**Crystals of space group Fm-3m that contain oxygen and their lattice parameter a and band gap**

Below you will find 14 crystals of space group Fm-3m that contain oxygen. Their lattice parameter a and band gap were computed with LDA in VASP. We list the mean atomic mass for reference. It is obtained from the formula alone.

<table>
<tr><th>crystal</th><th>a (Å)</th><th>band gap (eV)</th><th>mean atomic mass (u)</th></tr>
<tr><td>SrCaTi2O6</td><td>7.673</td><td>1.82</td><td>31.9</td></tr>
<tr><td>Mg2ScTaO6</td><td>7.874</td><td>1.09</td><td>37.1</td></tr>
<tr><td>Ca2TiBiO6</td><td>8.087</td><td>0.00</td><td>43.3</td></tr>
<tr><td>BaCaZr2O6</td><td>8.235</td><td>3.19</td><td>45.6</td></tr>
<tr><td>Sr2HfSnO6</td><td>8.098</td><td>4.22</td><td>56.8</td></tr>
<tr><td>Ba2TiTaO6</td><td>7.994</td><td>0.00</td><td>59.9</td></tr>
<tr><td>Ba2ZnWO6</td><td>8.014</td><td>2.76</td><td>62.0</td></tr>
<tr><td>Ba2ZrTaO6</td><td>8.198</td><td>0.00</td><td>64.3</td></tr>
<tr><td>Ba2NbBiO6</td><td>8.516</td><td>2.04</td><td>67.3</td></tr>
<tr><td>KHf2BiO6</td><td>8.108</td><td>0.98</td><td>70.1</td></tr>
<tr><td>TaSn2BiO6</td><td>8.423</td><td>0.00</td><td>72.3</td></tr>
<tr><td>TiPb2BiO6</td><td>8.172</td><td>0.00</td><td>76.7</td></tr>
<tr><td>TaPb2BiO6</td><td>8.441</td><td>0.28</td><td>90.0</td></tr>
<tr><td>Ba6GeSnO2</td><td>10.578</td><td>0.00</td><td>104.7</td></tr>
</table>

On the whole, a larger lattice parameter a goes with a higher mean atomic mass in this table. Expect some exceptions. Compare BaCaZr2O6 with Ba2ZnWO6: BaCaZr2O6 has a larger lattice parameter a (8.235 Å versus 8.014 Å), and still its mean atomic mass of 45.6 u is lower than the 62.0 u of Ba2ZnWO6. Taking only the 3 crystals that contain tin, the mean lattice parameter a comes to 9.033 Å. The rest of the table gives 8.119 Å. BaCaZr2O6 and TiPb2BiO6 have nearly the same lattice parameter a (8.235 Å and 8.172 Å), but their mean atomic mass differs clearly: 45.6 u against 76.7 u.